The values of mean nearest-neighbour distance, transverse speed of sound and bulk modulus shown here for 6 crystals that contain tellurium come from WC calculations carried out in GPAW.

```
crystal,structure,mean nearest-neighbour distance (Å),transverse speed of sound (km/s),bulk modulus (GPa)
HgTe,wurtzite,2.8220,1.3,41.5
BeTe,wurtzite,2.4281,2.8,60.3
Al2TeSeS,Cc,2.3733,2.2,26.1
AlGaTeSeS,Cc,2.3794,2.1,25.4
HgTe,zinc blende,2.8224,1.3,42.0
MgTe,zinc blende,2.7882,1.7,36.4
```

The mean nearest-neighbour distance and the transverse speed of sound run roughly against each other in this table, in that a larger mean nearest-neighbour distance usually comes with a lower transverse speed of sound. Comparing BeTe and Al2TeSeS shows an exception. The mean nearest-neighbour distance is larger for BeTe (2.4281 Å) than for Al2TeSeS (2.3733 Å). The transverse speed of sound, however, is higher for BeTe (2.8 km/s) than for Al2TeSeS (2.2 km/s).